We start from 7 crystals of space group R3m. For each of them the table gives the minimum direct gap and density, calculated at the PBEsol level with VASP.

| crystal | minimum direct gap (eV) | density (g/cm³) |
|---|---|---|
| Hg6Pb2Te6SeS | 0.586 | 7.743 |
| MgCd3HgS5 | 0.657 | 4.894 |
| Cs2GeSnI6 | 0.212 | 4.716 |
| MgZnSe2 | 1.567 | 4.242 |
| Li2ZnCdP2 | 0.975 | 4.173 |
| GeSn3O8 | 1.600 | 2.894 |
| Al5AsP4 | 2.203 | 2.647 |

No crystal in the table exceeds Al5AsP4 in minimum direct gap (2.203 eV), and none falls below Cs2GeSnI6 (0.212 eV). In most cases, the crystal with the higher density has the smaller minimum direct gap. The tendency does not hold for Hg6Pb2Te6SeS and Cs2GeSnI6. The density of Hg6Pb2Te6SeS is higher, 7.743 g/cm³ against 4.716 g/cm³, but its minimum direct gap, 0.586 eV, is larger than that of Cs2GeSnI6, 0.212 eV.

Whether all of these crystals can be made is not something these calculations can show, and some of them exist only on paper.